This table contains 17 crystals that contain calcium. Their density, mean nearest-neighbour distance and band gap were not taken from experiment but calculated with PBE+D3 in CP2K. Band gaps calculated with PBE+D3 are usually smaller than measured ones.

| crystal | density (g/cm³) | mean nearest-neighbour distance (Å) | band gap (eV) |
|---|---|---|---|
| CaMgC2O6 (R-3) | 2.771 | 1.49 | 5.118 |
| CaGaSiH (P3m1) | 3.419 | 2.08 | 0.179 |
| CaAlSiH (P3m1) | 2.337 | 2.08 | 0.411 |
| Ca2Li2Mg2O5 (P-3m1) | 3.137 | 2.16 | 4.193 |
| CaGaSnH (P3m1) | 4.693 | 2.16 | 0.190 |
| CaMg3O4 (Pm-3m) | 3.350 | 2.22 | 3.235 |
| CaMg2N2 (P-3m1) | 2.901 | 2.23 | 1.919 |
| CaMgF4 (P4/mmm) | 3.172 | 2.25 | 6.126 |
| Ca2SnPbF8 (P4mm) | 4.769 | 2.29 | 3.476 |
| CaMgO2 (P4/mmm) | 3.308 | 2.29 | 2.982 |
| Ca3MgO4 (Pm-3m) | 3.307 | 2.36 | 3.196 |
| Ca2O (R-3m) | 2.478 | 2.47 | 0.000 |
| Ca3PbO (Pm-3m) | 5.038 | 2.62 | 0.000 |
| CaSiGe (R3m) | 3.404 | 2.68 | 0.000 |
| CaSi (Cmcm) | 2.446 | 2.75 | 0.000 |
| BaCa3O (Pm-3m) | 3.036 | 2.87 | 0.000 |
| Ca2ZnGe (Fmmm) | 3.943 | 3.01 | 0.000 |

- Of the crystals listed, 7 contain magnesium. Their mean band gap is 3.824 eV, against 0.426 eV for the remaining entries.
- For most crystals in the table, a larger band gap is accompanied by a smaller mean nearest-neighbour distance.
- Against this tendency, the mean nearest-neighbour distance of Ca2SnPbF8 (2.29 Å) is larger than that of CaGaSiH (2.08 Å), even though the band gap of Ca2SnPbF8 (3.476 eV) is larger than that of CaGaSiH (0.179 eV).